## A table of volume per atom and density for crystals of space group C2/c that contain tin

The values in the following table, the volume per atom and density of 9 crystals of space group C2/c that contain tin, were obtained from PET-OMat-S calculations in UPET. The mean atomic mass in the table is not a result of the calculations but follows directly from the formula.

| crystal | mean atomic mass (u) | volume per atom (Å³) | density (g/cm³) |
|---|---|---|---|
| AuSn2Sb2 | 135.6 | 26.26 | 8.57 |
| In2AuSn2 | 132.8 | 25.90 | 8.51 |
| Ga2Co3GeSn | 72.5 | 14.44 | 8.34 |
| Si6Sn5 | 69.3 | 22.39 | 5.14 |
| SnO2 | 50.2 | 16.73 | 4.98 |
| Li2SnO3 | 30.1 | 10.12 | 4.94 |
| Zr2PtSnS8 | 62.7 | 23.12 | 4.51 |
| Si5Sn3 | 62.1 | 25.67 | 4.02 |
| Si2SnO6 | 30.1 | 12.61 | 3.96 |

Crystals with a higher mean atomic mass tend to have a larger volume per atom as well. Ga2Co3GeSn and Si5Sn3 provide a counterexample. The mean atomic mass of Ga2Co3GeSn is higher (72.5 u against 62.1 u), but the volume per atom of Ga2Co3GeSn is smaller (14.44 Å³ against 25.67 Å³). The largest volume per atom belongs to AuSn2Sb2 (26.26 Å³) and the smallest to Li2SnO3 (10.12 Å³).